# Crystals of two elements: computed formation energy, mean nearest-neighbour distance and density

Here are the calculated formation energy, mean nearest-neighbour distance and density for 15 crystals of two elements, obtained with MACE-MPA-0 in MACE 0.3.16. The mean atomic mass in the table is not a calculated result. It follows from the formula.

```
crystal	structure	mean atomic mass (u)	formation energy (eV/atom)	mean nearest-neighbour distance (Å)	density (g/cm³)
SiC	P3m1	20.05	-0.28	1.90	3.15
Al2O3	Pnnm	20.39	-3.10	1.74	2.44
Si9Sn	I-4m2	37.15	0.06	2.40	2.83
NbP2	I4/mmm	51.62	-0.58	2.66	6.00
Co3Cu	C2/m	60.09	0.10	2.49	8.91
Ga3Fe	P4_2/mnm	66.25	-0.22	2.36	6.95
Ga4Fe	Im-3m	66.95	-0.22	2.38	6.66
MgCd	R-3m	68.36	-0.06	3.07	5.02
GeAs3	Im-3m	74.35	0.11	2.72	6.11
BaS	NiAs type	84.70	-1.99	3.25	4.11
LaGe3	Cu3Au type	89.20	-0.45	3.15	6.72
Ge7Pb	P3m1	89.45	0.10	2.51	5.83
Ba2Sr7	P-3m1	98.67	0.01	4.16	2.92
CuAu	WC type	130.26	0.04	2.74	14.03
PtIr3	P2/m	192.94	0.28	2.68	21.08
```

The mean nearest-neighbour distance ranges from 1.74 Å for Al2O3 to 4.16 Å for Ba2Sr7. In most cases, the crystal with the larger mean nearest-neighbour distance also has the higher mean atomic mass.

Compare BaS with PtIr3: mean nearest-neighbour distance 3.25 Å against 2.68 Å, mean atomic mass 84.70 u against 192.94 u. The mean nearest-neighbour distance of BaS is larger, and still its mean atomic mass is lower. For GeAs3 and PtIr3, the mean nearest-neighbour distance hardly differs (2.72 Å, 2.68 Å), while the mean atomic mass does (74.35 u, 192.94 u).